### Computed formation energy and lattice parameter a for a set of crystals of space group C2/m that contain antimony

The table below collects the calculated formation energy and lattice parameter a of 9 crystals of space group C2/m that contain antimony, obtained with WC in SIESTA 5.4.2.

```
crystal	formation energy (eV/atom)	a (Å)
BiSb6	0.0337	13.1773
Ni3Sb4	-0.0705	12.2910
TaSb2	-0.1304	10.3072
Ni2PdSb4	-0.1414	12.6513
NbSb2	-0.2742	10.3134
Pd3Sb4	-0.3160	12.8233
Cs4NiPdSb4	-0.4817	14.8094
PbSbS2Br	-0.5777	13.7508
Ba2LaSbO6	-2.7177	10.5343
```

No clear connection between the formation energy and the lattice parameter a appears in these data. Splitting the table, the 3 crystals that contain palladium average 13.4280 Å in lattice parameter a, and the rest 11.7290 Å.